# Computed values: distance to the site's neighbours and change in volume per atom of point defects in crystals that contain boron

The table below lists the distance to the site's neighbours and change in volume per atom of 10 point defects in crystals that contain boron, all calculated with PET-OMat-S in UPET.

| crystal | crystal structure | defect | mean distance to neighbours (Å) | change in volume (%) |
|---|---|---|---|---|
| B13C2 | R-3m | 1.92% N | 1.79 | -0.603 |
| B | R-3m | 2.08% Be | 1.85 | 0.822 |
| FeB4 | Pnnm | 6.25% C | 1.90 | -0.627 |
| BAs | zinc blende | 12.5% Te | 2.23 | 3.736 |
| MnB2 | P6/mmm | Co-doped, cell of 24 atoms | 2.26 | -0.470 |
| B2SbAs | P-4m2 | Sn-doped, cell of 32 atoms | 2.29 | 1.628 |
| MoB2 | P6/mmm | 5.56% Nb | 2.43 | 0.358 |
| Ta2VB6 | R-3m | Nb-doped, cell of 36 atoms | 2.44 | 1.228 |
| FeCoB | Fmmm | Mn-doped, cell of 36 atoms | 2.48 | 0.010 |
| UReB4 | Cmmm | Nb-doped, cell of 24 atoms | 2.77 | -1.973 |

In this set of crystals, the change in volume per atom does not tell us much about the distance to the site's neighbours. The two show no clear connection. Looking down the column, BAs with 12.5% Te has the largest change in volume per atom in the table (3.736 %), while Nb-doped UReB4 has the smallest (-1.973 %).